# Computed values of mean nearest-neighbour distance, density, minimum optical phonon frequency and maximum zone-centre phonon frequency without LO shift for crystals that contain indium

The table below lists the mean nearest-neighbour distance, density, minimum optical phonon frequency and maximum zone-centre phonon frequency without LO shift of 9 crystals that contain indium. All values were calculated with PBEsol using the unnamed code.

\begin{tabular}{lrrrr}
\hline
crystal & mean nearest-neighbour distance (Å) & density (g/cm³) & min. optical phonon at Γ (cm⁻¹) & max. phonon at Γ, no LO shift (cm⁻¹) \\
\hline
GaInSe3 (C2/m) & 2.559 & 5.74 & -39.95 & 226.10 \\
NaIn2 (P6/mmm) & 3.081 & 5.50 & 41.30 & 145.87 \\
AlGaInSb3 (P6\_3mc) & 2.688 & 5.19 & 23.84 & 309.89 \\
Al2InAsN4 (P-42m) & 1.972 & 4.90 & 61.12 & 638.75 \\
NaInO (P-42m) & 2.183 & 3.97 & -138.60 & 436.74 \\
AlInGe (P6\_3/mmc) & 2.748 & 5.38 & -97.63 & 303.01 \\
AlGaIn4Sb6 (P3m1) & 2.747 & 5.45 & 23.06 & 304.14 \\
InI (Cmcm) & 3.203 & 5.80 & 23.57 & 88.10 \\
InPd2Sn (P4/mmm) & 2.816 & 10.15 & 27.46 & 179.40 \\
\hline
\end{tabular}

Among the crystals listed, InPd2Sn has the highest density, at 10.15 g/cm³, whereas the lowest density, 3.97 g/cm³, belongs to NaInO. In general, a higher maximum zone-centre phonon frequency without LO shift is accompanied by a lower density, although the relation is not strict. Comparison of GaInSe3 with NaIn2 shows a departure from this pattern. The maximum zone-centre phonon frequency without LO shift of GaInSe3 is higher (226.10 cm⁻¹ compared with 145.87 cm⁻¹), whereas its density is higher (5.74 g/cm³ compared with 5.50 g/cm³).

By the convention adopted for the table, imaginary phonon frequencies are reported as negative numbers. A structure for which such a frequency is found is not stable in the form in which it was computed.